## Computed formation energy and mean nearest-neighbour distance for a set of crystals of space group I-42d

The formation energy and mean nearest-neighbour distance given below for 15 crystals of space group I-42d were obtained from r2SCAN calculations performed with GPAW. The mean atomic mass listed in the table is not a calculated quantity but follows directly from the chemical formula.

```
crystal	mean atomic mass (u)	formation energy (eV/atom)	mean nearest-neighbour distance (Å)
CdSnSb2	118.7	-0.09	2.825
InCuTe2	108.4	-0.38	2.642
Mg2TeS	52.1	-1.34	2.553
CdSnP2	73.3	-0.19	2.534
SiPbAs2	96.3	-0.02	2.525
NaAlSe2	52.0	-1.23	2.519
GeSnP2	63.3	0.18	2.458
Ga2SiSe	61.6	-0.30	2.435
SiPbP2	74.3	-0.06	2.430
CuBiS2	84.2	-0.25	2.424
SnS2	60.9	-0.45	2.407
SiSnP2	52.2	0.06	2.404
AlAgS2	49.7	-0.93	2.338
CdSiP2	50.6	-0.29	2.335
MgSiP2	28.6	-0.53	2.328
```

As a rule, though not in every case, the mean nearest-neighbour distance is larger for crystals whose mean atomic mass is higher. CuBiS2 and Mg2TeS depart from this trend: CuBiS2 has the higher mean atomic mass (84.2 u against 52.1 u), yet its mean nearest-neighbour distance is smaller (2.424 Å against 2.553 Å). The mean nearest-neighbour distance ranges from 2.328 Å for MgSiP2 to 2.825 Å for CdSnSb2.